Calculated values (PET-OMat-S, UPET) of the Debye temperature, bulk modulus and elastic constant C11 are tabulated for 13 crystals that contain tantalum. These results do not establish that every crystal listed can be made. Some have been described only on paper.

| crystal | structure | elastic Debye temperature (K) | bulk modulus (GPa) | C11 (GPa) |
|---|---|---|---|---|
| TaIr3 | Cu3Au type | 413.8 | 307.72 | 502 |
| Ta2OsMo | Heusler | 359.5 | 257.23 | 467 |
| ZrTaNb2N4 | P4mm | 493.3 | 281.39 | 459 |
| TaAgO3 | cubic perovskite | 438.9 | 202.24 | 400 |
| TiTaRe2 | P4mm | 343.5 | 241.65 | 387 |
| HfTaAlN3 | P3m1 | 500.7 | 259.37 | 386 |
| TiTaNb2C2 | P3m1 | 418.9 | 194.16 | 374 |
| Ta3VN2 | P3m1 | 361.1 | 246.97 | 367 |
| TaCo3 | Cu3Au type | 450.5 | 225.43 | 324 |
| Ta5Mo3 | R32 | 301.5 | 210.69 | 311 |
| ScTaMnCo | P4mm | 368.2 | 153.27 | 287 |
| Ta3W | P4/mmm | 198.9 | 206.70 | 260 |
| TaGa3 | I4/mmm | 354.6 | 130.38 | 219 |

Elastic constant C11: maximum for TaIr3 (502 GPa), minimum for TaGa3 (219 GPa). A tendency is seen for the elastic constant C11 to be higher in crystals whose bulk modulus is higher. An exception is Ta3VN2: its bulk modulus is higher than that of TaAgO3 (246.97 GPa against 202.24 GPa), yet its elastic constant C11 is lower (367 GPa against 400 GPa). Ta5Mo3 and TiTaNb2C2 likewise depart from the tendency. The bulk modulus of Ta5Mo3 is higher (210.69 GPa against 194.16 GPa), but its elastic constant C11, at 311 GPa, is lower than the 374 GPa of TiTaNb2C2.